# Films with (100) faces: electron affinity, ionisation energy and surface energy

Using LDA as implemented in VASP, the electron affinity, ionisation energy and surface energy of 10 films with (100) faces were calculated. The results are shown below.

\begin{tabular}{lrrrrr}
\hline
crystal & crystal structure & film & electron affinity (eV) & ionisation energy (eV) & surface energy (J/m²) \\
\hline
ZrO2(100) & Pca2\_1 & 7.8 Å & 4.155 & 7.7 & 1.64 \\
GeO2(100) & rutile & 8.8 Å & 6.424 & 8.8 & 1.40 \\
B3PN2(100) & Imm2 & 8.3 Å & 4.640 & 6.2 & 1.33 \\
HfTiO4(100) & P-42\_1m & 9.3 Å & 4.877 & 7.9 & 1.31 \\
HfSnO4(100) & Cmmm & 13.4 Å & 6.280 & 7.8 & 1.22 \\
Ga3AsP2(100) & I-4m2 & 5.8 Å & 5.267 & 5.4 & 0.98 \\
TiO2(100) & C2/m & 11.6 Å & 5.069 & 7.8 & 0.95 \\
NaAlSi(100) & P4/nmm & 8.1 Å & 3.477 & 3.5 & 0.75 \\
SnPb4Se5(100) & I4/mmm & 8.5 Å & 3.993 & 4.6 & 0.44 \\
Li2Bi2Se3S(100) & Imm2 & 14.0 Å & 4.372 & 5.1 & 0.38 \\
\hline
\end{tabular}

Crystals with a higher ionisation energy mostly also have a higher surface energy. HfTiO4(100) goes against this trend. Its ionisation energy is higher than that of ZrO2(100), 7.9 eV against 7.7 eV. Yet its surface energy is lower, 1.31 J/m² against 1.64 J/m². The 5 crystals that contain oxygen have a mean surface energy of 1.30 J/m², and the others one of 0.78 J/m². At 1.64 J/m², the surface energy of ZrO2(100) is the highest listed here. The lowest value, 0.38 J/m², is that of Li2Bi2Se3S(100).